**Density and volume per atom for a set of crystals that contain indium**

We calculated the density and volume per atom of 17 crystals that contain indium with MACE-MPA-0, using MACE. The results are given in the table.

```
crystal               density (g/cm³)  volume per atom (Å³)
InMo (CsCl type)                 9.38                  18.7
CaInAgSe3 (Cm)                   4.41                  31.3
Al3InAs4 (Pm)                    4.14                  24.8
LiLaIn6 (P4/mmm)                 6.79                  25.5
InBP2 (P3m1)                     4.26                  18.3
Mg6InAg (P4/mmm)                 3.56                  21.5
ScInO3 (R3)                      5.17                  13.3
In2Sn (antifluorite)             5.96                  32.4
Al2InN3 (Cm)                     4.79                  12.2
InSbSe4 (Cmmm)                   5.33                  28.7
Al2In2AsN3 (P3m1)                5.19                  16.0
ScInO3 (Cm)                      5.31                  13.0
AlInSb2N4 (P3m1)                 5.54                  16.5
AlGaIn2O4 (P312)                 6.26                  12.9
ZrZn2In (P4/mmm)                 7.58                  18.4
Sc5InN6 (P-6m2)                  4.30                  13.6
Sr2Mg3InAg2 (I4mm)               4.53                  26.5
```

The volume per atom is largest for In2Sn and smallest for Al2InN3. We find no clear link between the volume per atom and the density here. Two quantities set the density: the mean atomic mass and the volume per atom. Their ratio, in u per Å³, times 1.6605 gives the density in g/cm³. For the 3 crystals that contain oxygen, the mean volume per atom is 13.1 Å³, against 21.7 Å³ for the rest. Although InBP2 and ZrZn2In have similar volumes per atom, 18.3 Å³ and 18.4 Å³, their densities of 4.26 g/cm³ and 7.58 g/cm³ are clearly different.